**Summary of volume per atom and Debye temperature for crystals of space group I4mm**

For 11 crystals of space group I4mm we calculated the volume per atom and Debye temperature with PET-MAD-S 1.6 in UPET 0.3.1. The values are set out in the following table.

| crystal | volume per atom (Å³) | elastic Debye temperature (K) |
|---|---|---|
| Hf2NbC2N | 11.78 | 548.09 |
| LuScInN3 | 12.38 | 559.90 |
| W2MoSi5Ge | 13.59 | 587.05 |
| Ti3W2MoSi3 | 14.98 | 384.93 |
| CdIrSi3 | 16.17 | 283.42 |
| Zn2InCd3Pt2 | 17.62 | 177.96 |
| AlWBi | 18.67 | 316.64 |
| LaAl3Pd | 20.37 | 318.73 |
| BaRh2AsP | 20.72 | 282.99 |
| Mg5TeSe2S2 | 20.83 | 379.46 |
| Cd5TeSe2S2 | 23.16 | 234.14 |

A higher Debye temperature tends to go with a smaller volume per atom, although not in every case. Mg5TeSe2S2 and Zn2InCd3Pt2 are an exception: the Debye temperature of Mg5TeSe2S2 is higher (379.46 K against 177.96 K), but its volume per atom of 20.83 Å³ is larger than that of Zn2InCd3Pt2 (17.62 Å³).

Splitting the table, the 3 crystals that contain silicon give a mean volume per atom of 14.91 Å³ and the others 18.19 Å³. Of the crystals listed, Cd5TeSe2S2 has the largest volume per atom (23.16 Å³) and Hf2NbC2N the smallest (11.78 Å³). A similar Debye temperature does not guarantee a similar volume per atom. Ti3W2MoSi3 (384.93 K) and Mg5TeSe2S2 (379.46 K) have volumes per atom of 14.98 Å³ and 20.83 Å³ respectively.